Mean nearest-neighbour distance and transverse speed of sound for a set of crystals that contain germanium

The table lists the mean nearest-neighbour distance and transverse speed of sound of 11 crystals that contain germanium, calculated with PET-OMat-S in UPET.

```
crystal         structure  mean nearest-neighbour distance (Å)  transverse speed of sound (km/s)
Ge6SnTe6Se             Cm                                 2.81                              1.77
Si5GeSnC5              P3                                 1.97                              5.52
NiPt3Si3Ge             Pm                                 2.40                              2.30
CdNi2Au2Ge          P-6m2                                 2.61                              1.22
HfNbGe2              R-3m                                 2.66                              2.05
NiSiGe       half-Heusler                                 2.42                              2.22
Co2Ni2SiGe3            Pm                                 2.33                              2.74
Si3Ge                Cmcm                                 2.39                              4.30
MgGeN2                R3m                                 1.89                              4.08
Zn2Ge2SbP3             C2                                 2.40                              2.99
Mn8Co4Si3Ge         P-43m                                 2.44                              3.76
```

Of all entries, Ge6SnTe6Se has the largest mean nearest-neighbour distance (2.81 Å) and MgGeN2 the smallest (1.89 Å). Mean nearest-neighbour distance and transverse speed of sound tend to move in opposite directions, a larger mean nearest-neighbour distance mostly paired with a lower transverse speed of sound. Against this tendency, Mn8Co4Si3Ge has a larger mean nearest-neighbour distance than NiPt3Si3Ge (2.44 Å against 2.40 Å) and yet a higher transverse speed of sound (3.76 km/s against 2.30 km/s). Similar mean nearest-neighbour distance does not mean similar transverse speed of sound: NiSiGe and Si3Ge have 2.42 Å and 2.39 Å, but 2.22 km/s and 4.30 km/s.